The table below lists the minimum optical phonon frequency, elastic constant C13 and bulk modulus of 10 crystals of space group P4/mmm, calculated with MACE-MPA-0 in MACE.

| crystal | min. optical phonon at Γ (cm⁻¹) | C13 (GPa) | bulk modulus (GPa) |
|---|---|---|---|
| HfTaB2 | 111.51 | 62.51 | 222 |
| Sr3Fe2CuO6 | 73.76 | 31.47 | 93 |
| NbCo2Ir | 119.96 | 217.03 | 280 |
| Ti2GeSnO6 | −234.25 | 110.95 | 169 |
| TaNbCo6 | 121.09 | 186.60 | 238 |
| TiTa3O8 | −200.25 | 145.80 | 266 |
| NbCu6Mo | −55.03 | 170.82 | 181 |
| Zn2AlNi3 | 114.43 | 140.45 | 142 |
| BaPbSO2 | −179.10 | 14.67 | 49 |
| Sr2TiMnO6 | 10.41 | 80.90 | 143 |

With a bulk modulus of 280 GPa, NbCo2Ir stands at the top of the set. BaPbSO2 stands at the bottom, with 49 GPa. For most pairs of crystals in the table, the one with the higher elastic constant C13 also has the higher bulk modulus.

An exception is Zn2AlNi3. Its elastic constant C13 (140.45 GPa) is higher than that of HfTaB2 (62.51 GPa), yet its bulk modulus, 142 GPa, is lower than the 222 GPa of HfTaB2. Crystals that contain tantalum, 3 in number, show a mean bulk modulus of 242 GPa, while the others show 151 GPa. In the table of phonon frequencies, negative values denote imaginary frequencies, which indicate that the structure is not stable in this form.